Crystals of three elements: median optical transition energy and reflectance at 589 nm

The table lists the median optical transition energy and reflectance at 589 nm of 11 crystals of three elements, calculated with r2SCAN (shifted to the evGW@r2SCAN gap) in VASP.

| crystal | structure | median optical transition energy (eV) | reflectance at 589 nm (%) |
|---|---|---|---|
| CaWSe4 | I4_1/a | 4.7 | 28 |
| MgGeP2 | I-42d | 5.2 | 27 |
| BeGeP2 | I-42d | 5.4 | 29 |
| CaAg2S2 | P-3m1 | 6.7 | 21 |
| Mg3ZnSe4 | P-43m | 8.0 | 13 |
| Mg3ZnS4 | P-43m | 9.3 | 11 |
| Li3BiO4 | I-43m | 10.4 | 10 |
| SiC2N4 | Pn-3m | 10.5 | 4 |
| CaWO4 | I4_1/a | 11.7 | 10 |
| Li3NbO4 | I-43m | 11.9 | 9 |
| Si5SnN8 | Pm | 12.1 | 10 |

Of all the entries, Si5SnN8 has the highest median optical transition energy, at 12.1 eV. The lowest is that of CaWSe4, at 4.7 eV. Where the reflectance at 589 nm is higher, the median optical transition energy is mostly lower. Si5SnN8 and SiC2N4 go against this: Si5SnN8 has the higher reflectance at 589 nm (10 % against 4 %), yet its median optical transition energy is higher (12.1 eV against 10.5 eV). The mean median optical transition energy is 11.3 eV over the 3 crystals that contain oxygen and 7.7 eV over the remainder.